Listed here are 10 nitrogen-doped crystals that contain oxygen and their maximum atomic spin moment and gap between filled and empty levels, each value calculated by the unnamed code with r2SCAN+rVV10. Structures were relaxed beforehand with r2SCAN.

\begin{tabular}{lrrrr}
\hline
crystal & crystal structure & defect & max. spin moment of an atom (μB) & gap between filled and empty levels (eV) \\
\hline
MnAlO3 & P-1 & N-doped, cell of 30 atoms & 3.22 & 1.042 \\
Li2MnO3 & C2/m & N-doped, cell of 36 atoms & 2.48 & 1.060 \\
ZnCr2O4 & I4\_1/amd & N-doped, cell of 28 atoms & 2.40 & 0.467 \\
ZrO2 & Pca2\_1 & N-doped, cell of 24 atoms & 0.65 & 1.643 \\
HfTiO4 & P2\_1/m & N-doped, cell of 24 atoms & 0.62 & 1.283 \\
ZnWO4 & P2/c & N-doped, cell of 24 atoms & 0.56 & 0.803 \\
Ba3SrMo4O16 & P1 & N-doped, cell of 48 atoms & 0.56 & 1.178 \\
Zn4SiSnO8 & F-43m & N-doped, cell of 56 atoms & 0.39 & 0.000 \\
AlHO2 & Pa-3 & N-doped, cell of 32 atoms & 0.38 & 1.989 \\
Zn3CdO4 & P3m1 & N-doped, cell of 48 atoms & 0.35 & 0.000 \\
\hline
\end{tabular}

Mean gap between filled and empty levels: 0.318 eV for the 4 crystals that contain zinc, 1.366 eV for the others. Sorting by gap between filled and empty levels gives no clear trend in maximum atomic spin moment.